A table of crystals of space group P6_3mc with their band gaps

Calculations with PBEsol+D3(BJ) in GPAW supply the band gaps of 9 crystals of space group P6_3mc, and these values make up the table below. Before these calculations, the structures were relaxed with a different method, r2SCAN. Unlike the other columns, the mean atomic mass is not calculated but obtained from the formula of each crystal.

```
crystal,mean atomic mass (u),band gap (eV)
ZnHgSe2,105.98,0.0
HgS,116.33,0.0
HgZnTe2,130.29,0.0
CuS,47.80,0.0
ZnHgS2,82.52,0.4
CdS,72.23,1.0
Zn2SeS,60.45,1.4
ZnS,48.72,2.0
MgS,28.18,3.3
```

The band gap decreases steadily along ZnS 2.0 eV, CdS 1.0 eV, HgS 0.0 eV, where one element is replaced by the next one down its group. A larger band gap is generally accompanied by a lower mean atomic mass in this table. One exception is CdS. Its band gap of 1.0 eV exceeds the 0.0 eV of CuS, while its mean atomic mass, at 72.23 u, is higher than that of CuS, at 47.80 u.